## Summary of defect formation energy and maximum gap near the Fermi level across gallium vacancies

You'll find 6 gallium vacancies listed below together with their defect formation energy and maximum gap near the Fermi level, each calculated with PBEsol using SIESTA.

```json
[
  {"crystal": "Ga3AsP2", "crystal structure": "I-4m2", "defect": "Ga vacancy (next to 2 As and 2 P), cell of 29 atoms", "defect formation energy (eV)": 3.510, "max. gap near the Fermi level (eV)": 1.2},
  {"crystal": "GaInN2", "crystal structure": "R3m", "defect": "Ga vacancy, cell of 27 atoms", "defect formation energy (eV)": 7.167, "max. gap near the Fermi level (eV)": 0.3},
  {"crystal": "Ga3InAs2P2", "crystal structure": "Pmm2", "defect": "Ga vacancy (next to 2 As and 2 P), +1% biaxial strain in the (001) plane, cell of 31 atoms", "defect formation energy (eV)": 3.657, "max. gap near the Fermi level (eV)": 0.7},
  {"crystal": "Ga4TeSeS2", "crystal structure": "–", "defect": "Ga vacancy (next to 1 Ga, 2 S and 1 Se), sheet, cell of 31 atoms", "defect formation energy (eV)": 2.642, "max. gap near the Fermi level (eV)": 1.6},
  {"crystal": "AlGa2As3", "crystal structure": "Imm2", "defect": "Ga vacancy, cell of 29 atoms", "defect formation energy (eV)": 3.424, "max. gap near the Fermi level (eV)": 0.9},
  {"crystal": "SrGa2Se4", "crystal structure": "Cccm", "defect": "Ga vacancy, cell of 27 atoms", "defect formation energy (eV)": 3.784, "max. gap near the Fermi level (eV)": 1.0}
]
```

The defect formation energy ranges from 2.642 eV for the Ga vacancy in Ga4TeSeS2 up to 7.167 eV for the Ga vacancy in GaInN2. There is a general tendency for the defect formation energy to be lower where the maximum gap near the Fermi level is larger. There are exceptions, such as the Ga vacancy in Ga3AsP2 compared with the Ga vacancy in AlGa2As3. The maximum gap near the Fermi level is larger for the Ga vacancy in Ga3AsP2, at 1.2 eV rather than 0.9 eV, and yet the defect formation energy is higher, at 3.510 eV rather than 3.424 eV. Each defect is neutral, and its energy is taken relative to the pure elements for the atoms exchanged.